Minimum direct gap and lattice parameter a of crystals of space group Fm-3m that contain oxygen

Below are minimum direct gap and lattice parameter a of 9 crystals of space group Fm-3m that contain oxygen. None of the values is measured. They were computed in VASP with OFR2. The mean atomic mass column needs no calculation. The formula alone fixes it.

| crystal | minimum direct gap (eV) | a (Å) | mean atomic mass (u) |
|---|---|---|---|
| Ba2TaAlO6 | 3.7 | 7.946 | 58 |
| Sr2TaAlO6 | 3.7 | 7.781 | 48 |
| Ba2ScTaO6 | 3.2 | 8.207 | 60 |
| Ba2TiSnO6 | 3.1 | 8.100 | 54 |
| Sr2NbAlO6 | 3.1 | 7.773 | 39 |
| Ba2HfTiO6 | 2.6 | 8.118 | 60 |
| Ba2ZrTiO6 | 2.5 | 8.154 | 51 |
| Ba2TaAsO6 | 2.3 | 8.265 | 63 |
| Sr2VAlO6 | 1.4 | 7.582 | 35 |

The largest lattice parameter a belongs to Ba2TaAsO6, at 8.265 Å. The smallest belongs to Sr2VAlO6, at 7.582 Å. The mean atomic mass and the lattice parameter a tend to rise together. Crystals with a higher mean atomic mass mostly have a larger lattice parameter a. Not every pair fits. For Ba2TaAlO6, the mean atomic mass is 58 u, higher than the 51 u of Ba2ZrTiO6. Its lattice parameter a of 7.946 Å is smaller than the 8.154 Å of Ba2ZrTiO6. The 3 crystals that contain strontium have a mean lattice parameter a of 7.712 Å. The others average 8.132 Å. Down one group: Sr2VAlO6 7.582 Å, Sr2NbAlO6 7.773 Å, Sr2TaAlO6 7.781 Å. The lattice parameter a rises at each step.